## Calculated electron affinity, ionisation energy and band gap of films with (11-20) faces

Using revPBE in GPAW, electron affinity, ionisation energy and band gap were calculated for 7 films with (11-20) faces, and the table gives the results. All structures come from an earlier relaxation with r2SCAN, a different method.

<table>
<tr><th>crystal</th><th>crystal structure</th><th>film</th><th>electron affinity (eV)</th><th>ionisation energy (eV)</th><th>band gap (eV)</th></tr>
<tr><td>GaAlAs2(11-20)</td><td>R3m</td><td>8.0 Å</td><td>3.9</td><td>5.10</td><td>1.2</td></tr>
<tr><td>CaCN2(11-20)</td><td>R-3m</td><td>3.7 Å</td><td>1.6</td><td>5.21</td><td>3.6</td></tr>
<tr><td>GeSnTeSe(11-20)</td><td>R3m</td><td>4.2 Å</td><td>3.5</td><td>4.51</td><td>1.0</td></tr>
<tr><td>MgCdS2(11-20)</td><td>R-3m</td><td>15.2 Å</td><td>4.0</td><td>5.02</td><td>1.0</td></tr>
<tr><td>MgCdSeS(11-20)</td><td>P3m1</td><td>12.5 Å</td><td>3.8</td><td>5.79</td><td>2.0</td></tr>
<tr><td>CaGaGeH(11-20)</td><td>P3m1</td><td>8.3 Å</td><td>3.4</td><td>4.05</td><td>0.7</td></tr>
<tr><td>KYS2(11-20)</td><td>R-3m</td><td>8.1 Å</td><td>2.0</td><td>4.58</td><td>2.6</td></tr>
</table>

Looking at the band gap alone, the range runs from 0.7 eV for CaGaGeH(11-20) to 3.6 eV for CaCN2(11-20). On the whole, the crystals with a higher ionisation energy are also those with a larger band gap, with some exceptions. Compare GaAlAs2(11-20) with KYS2(11-20): GaAlAs2(11-20) has the higher ionisation energy, 5.10 eV against 4.58 eV, and still its band gap (1.2 eV) is smaller than that of KYS2(11-20) (2.6 eV).